# Calculated defect formation energy and maximum shift of a host atom of hydrogen interstitials

Calculations with MACE-MPA-0 in MACE 0.3.16 were carried out for 8 hydrogen interstitials, and the resulting defect formation energy and maximum shift of a host atom are tabulated below.

```
crystal    crystal structure                            defect  defect formation energy (eV)  max. shift of a host atom (Å)
AlGa2N3               P6_3mc  H interstitial, cell of 49 atoms                         1.207                            0.6
ZnCdTe2                 P3m1  H interstitial, cell of 37 atoms                         1.179                            0.7
InN                rock salt  H interstitial, cell of 33 atoms                         0.753                            0.3
LaTaO4                Cmc2_1  H interstitial, cell of 25 atoms                         0.731                            0.5
Pt                       fcc  H interstitial, cell of 28 atoms                         0.485                            0.0
Sc2SnPbO6                 R3  H interstitial, cell of 31 atoms                         0.132                            0.5
Co2Ir              CdI2 type  H interstitial, cell of 28 atoms                        -0.170                            0.0
Sr3AlO                 Pm-3m  H interstitial, cell of 41 atoms                        -0.500                            0.1
```

At one end of the range lies the H interstitial in AlGa2N3, whose defect formation energy of 1.207 eV is the highest in the table. At the other end lies the H interstitial in Sr3AlO, with -0.500 eV. On the whole, a larger maximum shift of a host atom is accompanied by a higher defect formation energy, though some exceptions occur. Exceptions do occur. For the H interstitial in Sc2SnPbO6, a maximum shift of a host atom of 0.5 Å is found together with a defect formation energy of 0.132 eV, and for the H interstitial in InN, a maximum shift of a host atom of 0.3 Å together with a defect formation energy of 0.753 eV. Thus the H interstitial in Sc2SnPbO6 has the larger maximum shift of a host atom, but its defect formation energy is lower. Averaged over the 3 crystals that contain oxygen, the defect formation energy comes to 0.121 eV, against 0.691 eV for the crystals that do not.